Calculated with SevenNet-0 in SevenNet 0.13.0, the minimum optical phonon frequency and elastic constant C12 of 20 crystals of space group Fm-3m are collected in the table below.

| crystal | min. optical phonon at Γ (cm⁻¹) | C12 (GPa) |
|---|---|---|
| Fe3Sn | 116 | 137.87 |
| Ba2TiTaO6 | 108 | 105.24 |
| Ba2HfTaO6 | 94 | 91.15 |
| Ba2ZrTaO6 | 90 | 85.55 |
| MnNi6Pt | 85 | 173.06 |
| HfVIr6 | 41 | 258.07 |
| HfFeIr6 | 36 | 271.94 |
| Cs2AgAsCl6 | 33 | 22.47 |
| Cs3PBr6 | -29 | 5.78 |
| K3PBr6 | -39 | 6.92 |
| Cs2CuAsI6 | -68 | 27.16 |
| Cs2CuAsBr6 | -93 | 36.23 |
| K2TeBrF6 | -102 | 5.23 |
| Sr2HfCrO6 | -109 | 237.60 |
| La2VCuS6 | -132 | 69.74 |
| SrTi2PbO6 | -155 | 105.98 |
| La2AlFeO6 | -204 | 112.07 |
| La2AlRuO6 | -205 | 161.99 |
| SrHfRu2O6 | -379 | 163.66 |
| SrNbRu2O6 | -382 | 155.25 |

The highest elastic constant C12 in the table belongs to HfFeIr6 (271.94 GPa), the lowest to K2TeBrF6 (5.23 GPa). No clear relation between minimum optical phonon frequency and elastic constant C12 shows up in this table. Elastic constant C12 is not monotonic along the series Ba2TiTaO6 105.24 GPa, Ba2ZrTaO6 85.55 GPa, Ba2HfTaO6 91.15 GPa, although only a single element moves down its group.

Reading the table: phonon frequencies listed as negative are imaginary frequencies. Where one appears, the structure is not stable in this form.